# Table of effective electron mass and minimum direct gap for crystals of four elements

We calculate the effective electron mass and minimum direct gap of 10 crystals of four elements with PBE in SIESTA, and the table below gives the results. These calculations start from structures that we relax beforehand with r2SCAN. The formula alone gives the mean atomic mass, so this column is not a calculated result.

| crystal | mean atomic mass (u) | electron mass (mₑ) | minimum direct gap (eV) |
|---|---|---|---|
| Li2NbSbO6 (P4/m) | 32.45 | 0.342 | 2.295 |
| Zr3SnPb2O9 (P-3m1) | 63.38 | 0.306 | 2.245 |
| KHf2BiO6 (P4/mmm) | 70.11 | 0.453 | 2.795 |
| Al5InSb5As (Cm) | 77.79 | 0.091 | 0.685 |
| ZrHfPb2O6 (Fm-3m) | 78.01 | 0.273 | 2.387 |
| SrCaHf2O6 (I-42m) | 58.07 | 0.792 | 4.221 |
| Hf3SnPb2O9 (P-3m1) | 80.84 | 0.279 | 2.192 |
| KHf2BiO6 (Amm2) | 70.11 | 1.091 | 3.902 |
| Cs2CdPbBr6 (P4/mmm) | 106.49 | 0.313 | 2.056 |
| Li2TaNbO6 (P4/m) | 38.37 | 0.442 | 2.346 |

Crystals with a larger minimum direct gap mostly have a larger effective electron mass as well. ZrHfPb2O6 and Cs2CdPbBr6 go against this tendency. The minimum direct gap of ZrHfPb2O6 is larger (2.387 eV against 2.056 eV), yet its effective electron mass is smaller (0.273 mₑ against 0.313 mₑ). Of all entries, SrCaHf2O6 shows the largest minimum direct gap (4.221 eV) and Al5InSb5As the smallest minimum direct gap (0.685 eV). Averaged over the 5 crystals that contain hafnium, the minimum direct gap is 3.099 eV, against 1.925 eV for the remaining crystals.